Calculated values of the distance to the site's neighbours and change in volume per atom for 11 point defects in crystals that contain tin are summarized below. The calculations used PBEsol as implemented in VASP.

<table>
<tr><th>crystal</th><th>crystal structure</th><th>defect</th><th>mean distance to neighbours (Å)</th><th>change in volume (%)</th></tr>
<tr><td>Cu3Sn</td><td>Pmmn</td><td>16.7% Ag</td><td>2.81</td><td>5.640</td></tr>
<tr><td>Mg2SiSnN4</td><td>I-4</td><td>Bi-doped, cell of 32 atoms</td><td>2.37</td><td>3.793</td></tr>
<tr><td>GeSnO4</td><td>Cmmm</td><td>Hf-doped, cell of 24 atoms</td><td>2.06</td><td>3.668</td></tr>
<tr><td>GeSnSb2</td><td>I-42d</td><td>25% Bi</td><td>3.12</td><td>1.337</td></tr>
<tr><td>Si3Sn5</td><td>P-43m</td><td>P-doped, cell of 32 atoms</td><td>2.64</td><td>0.503</td></tr>
<tr><td>Si3Sn2</td><td>R3m</td><td>16.7% P</td><td>2.49</td><td>-0.141</td></tr>
<tr><td>Cu3Au3Sn2</td><td>Amm2</td><td>16.7% Ag</td><td>2.88</td><td>-0.283</td></tr>
<tr><td>SiSnC2</td><td>P-4m2</td><td>6.25% N</td><td>2.06</td><td>-0.388</td></tr>
<tr><td>SnTe</td><td>rock salt</td><td>Sb-doped, cell of 32 atoms</td><td>3.06</td><td>-1.151</td></tr>
<tr><td>Sn</td><td>diamond</td><td>Ge-doped, cell of 32 atoms</td><td>2.68</td><td>-1.179</td></tr>
<tr><td>Si7Sn9</td><td>Cmm2</td><td>14.3% B</td><td>2.30</td><td>-4.949</td></tr>
</table>

Within this table, the change in volume per atom and the distance to the site's neighbours show no clear relation. Among these crystals, Cu3Sn with 16.7% Ag has the largest change in volume per atom, 5.640 %, and Si7Sn9 with 14.3% B the smallest, -4.949 %.